Below are 12 films with (100) faces with their density of states near the Fermi level, maximum atomic spin moment, surface energy and work function. The values come from calculations with PBE, run in the unnamed code.

\begin{tabular}{lrrrrrr}
\hline
crystal & crystal structure & film & DOS within 0.2 eV of the Fermi level (states/eV per atom) & max. spin moment of an atom (μB) & surface energy (J/m²) & work function (eV) \\
\hline
LiLaVO4(100) & P4/nmm & 5.7 Å & 0.204 & 0.66 & 0.8 & 2.698 \\
VO2(100) & P4\_2/mnm & 13.7 Å & 0.456 & 0.99 & 0.4 & 5.779 \\
Nb3Co8(100) & C2/m & 4.0 Å & 1.327 & 1.35 & 2.5 & 4.248 \\
CrCoSi2(100) & P2\_1 & 13.7 Å & 0.787 & 1.42 & 2.4 & 4.724 \\
CoPd(100) & C2/m & 13.1 Å & 1.245 & 2.01 & 1.5 & 4.875 \\
NbMnGe4(100) & C2/m & 12.6 Å & 0.570 & 2.16 & 0.9 & 4.476 \\
Mn2SiGe(100) & P2\_1 & 4.6 Å & 0.655 & 2.75 & 1.4 & 4.362 \\
FeNi(100) & C2/m & 16.5 Å & 0.987 & 2.82 & 1.9 & 4.842 \\
Fe2CoNi(100) & Imm2 & 4.9 Å & 0.898 & 2.89 & 2.2 & 4.275 \\
FeNi3(100) & Pmmn & 4.1 Å & 1.286 & 2.93 & 2.0 & 4.916 \\
FeCo(100) & Cmmm & 5.6 Å & 1.090 & 2.93 & 2.5 & 4.076 \\
TaMn(100) & Cmmm & 8.0 Å & 0.761 & 3.43 & 2.3 & 3.573 \\
\hline
\end{tabular}

At 1.327 states/eV per atom, the density of states near the Fermi level of Nb3Co8(100) is the highest here. The density of states near the Fermi level of LiLaVO4(100), 0.204 states/eV per atom, is the lowest. In general, the higher the density of states near the Fermi level, the higher the surface energy. Compare CoPd(100) and CrCoSi2(100). The density of states near the Fermi level is higher for CoPd(100) (1.245 states/eV per atom) than for CrCoSi2(100) (0.787 states/eV per atom). The surface energy is lower for CoPd(100) (1.5 J/m²) than for CrCoSi2(100) (2.4 J/m²). The table can be split by whether the crystals contain cobalt. The 5 that do have a mean density of states near the Fermi level of 1.069 states/eV per atom. The others have a mean of 0.703 states/eV per atom.